Below are band gaps for 10 crystals that contain sulfur. The values come from LDA calculations run in FLEUR. All crystals were relaxed with r2SCAN+D3(BJ) first. Mean atomic mass is a property of the formula, not a result of these runs. With LDA, calculated band gaps tend to come out below measured values.

| crystal | structure | mean atomic mass (u) | band gap (eV) |
|---|---|---|---|
| CuS | wurtzite | 47.8 | 0.000 |
| WMo3Se2S6 | Pm | 68.5 | 0.791 |
| Sn3Se2S4 | P-1 | 71.4 | 0.909 |
| Sn2CS2 | I4/mmm | 62.7 | 0.000 |
| Mo2SeS3 | P2_1/m | 61.2 | 0.734 |
| Hf3Se5S | P31m | 106.9 | 0.434 |
| PtSnSe2S2 | P2/m | 89.3 | 0.655 |
| TaS2 | Pa-3 | 81.7 | 0.000 |
| NbS2 | R-3m | 52.3 | 0.000 |
| ReWSe2S2 | Pm | 98.7 | 0.000 |

Sorting by mean atomic mass does not bring out any clear order in band gap. Averaged over the 6 crystals that contain selenium, the band gap comes to 0.587 eV. Over the others it comes to 0.000 eV.